Listed here are the mean nearest-neighbour distance and surface energy of 8 films with (11-20) faces that contain oxygen. All values were obtained from rigid-ion Morse calculations run in LAMMPS.

<table>
<tr><th>crystal</th><th>crystal structure</th><th>film</th><th>mean nearest-neighbour distance (Å)</th><th>surface energy (J/m²)</th></tr>
<tr><td>Al2O3(11-20)</td><td>R3m</td><td>10.6 Å</td><td>1.7679</td><td>2.47</td></tr>
<tr><td>ZnGeO3(11-20)</td><td>R-3</td><td>10.0 Å</td><td>1.8373</td><td>1.89</td></tr>
<tr><td>MgSnO3(11-20)</td><td>R-3</td><td>10.6 Å</td><td>1.9927</td><td>1.93</td></tr>
<tr><td>MgO(11-20)</td><td>P6_3/mmc</td><td>5.2 Å</td><td>2.0049</td><td>1.17</td></tr>
<tr><td>MgZnO2(11-20)</td><td>R-3m</td><td>7.5 Å</td><td>2.0333</td><td>1.98</td></tr>
<tr><td>Mg2ZnO3(11-20)</td><td>P-3m1</td><td>4.5 Å</td><td>2.0541</td><td>2.03</td></tr>
<tr><td>Mg3ZnO4(11-20)</td><td>R-3m</td><td>4.5 Å</td><td>2.0585</td><td>2.03</td></tr>
<tr><td>CaZnO2(11-20)</td><td>R-3m</td><td>8.0 Å</td><td>2.1494</td><td>1.31</td></tr>
</table>

The largest mean nearest-neighbour distance in the table is found for CaZnO2(11-20) (2.1494 Å), and the smallest mean nearest-neighbour distance for Al2O3(11-20) (1.7679 Å). When surface energy is compared with mean nearest-neighbour distance, no clear pattern is found for these crystals.